**Formation energy, elastic constant C33, density and elastic constant C12 calculated for crystals that contain arsenic**

The table below lists the formation energy, elastic constant C33, density and elastic constant C12 of 14 crystals that contain arsenic, all calculated with PET-OMAD-S in UPET 0.3.1.

```
crystal             formation energy (eV/atom)  C33 (GPa)  density (g/cm³)  C12 (GPa)
AlIn4As3N2 (R3m)                          0.06     153.84             5.70         99
Al3AsPN (P3m1)                           -0.50     208.41             3.17         66
Al5InAsP5 (R3)                           -0.48     150.36             3.07         57
Zn3InAs2P (P-6m2)                        -0.05     104.17             5.72         55
Al3Ga2BAs6 (P3m1)                        -0.20     160.98             4.42         53
In2AsP (I-42d)                           -0.20      83.55             5.20         47
Ga2In3AsP4 (R3m)                         -0.23     132.20             4.76         43
Al3Ga2As5 (R3m)                          -0.38     130.29             4.33         42
Al4Sb3As (I-42m)                         -0.19      81.18             4.15         41
Al2Ga3Sb4As (R3m)                        -0.14     102.66             4.96         32
Al2Ga5Bi3As4 (R3m)                       -0.10      99.37             5.98         32
GaIn3Bi2As2 (R3m)                        -0.04      79.46             6.50         32
In3As2P (I-4m2)                          -0.20      78.69             5.33         25
SrAs2C (R-3m)                             0.28      42.93             3.11         25
```

- In this set, the elastic constant C33 was highest for Al3AsPN, with 208.41 GPa, and lowest for SrAs2C, with 42.93 GPa.
- The elastic constant C33 and the elastic constant C12 mostly rose together: crystals with a higher elastic constant C33 generally showed a higher elastic constant C12.
- Against this tendency, Al3Ga2BAs6 had a higher elastic constant C33 than Al5InAsP5 (160.98 GPa against 150.36 GPa) but an elastic constant C12 that was lower (53 GPa against 57 GPa).
- Ga2In3AsP4 and Zn3InAs2P were a further exception: Ga2In3AsP4 had the higher elastic constant C33 of the two (132.20 GPa against 104.17 GPa), yet its elastic constant C12 was lower than that of Zn3InAs2P (43 GPa against 55 GPa).